Values of density of states near the Fermi level and Fermi velocity for 11 crystals that contain hafnium. They were calculated in Elk with PBE. The column for mean atomic mass is not computed. It is taken from the chemical formula.

```
crystal  structure  DOS within 0.2 eV of the Fermi level (states/eV per atom)  mean atomic mass (u)  mean Fermi velocity (×10⁵ m/s)
HfNbN2       P-6m2                                                       0.35                    75                            4.54
HfSi          Cmmm                                                       0.47                   103                            4.97
HfWN2        P-6m2                                                       0.23                    98                            2.83
HfNbC2        R-3m                                                       0.32                    74                            6.30
HfAs     rock salt                                                       0.47                   127                            8.14
HfRu     CsCl type                                                       0.23                   140                            6.94
HfVN2        P-6m2                                                       0.46                    64                            3.17
ZrHfCN         R3m                                                       0.24                    74                            8.37
HfCu       WC type                                                       0.98                   121                            3.13
HfSiN2      P4/mmm                                                       0.40                    59                            7.32
HfN      rock salt                                                       0.31                    96                           10.69
```

The Fermi velocity does not follow the density of states near the Fermi level in any clear way in these data.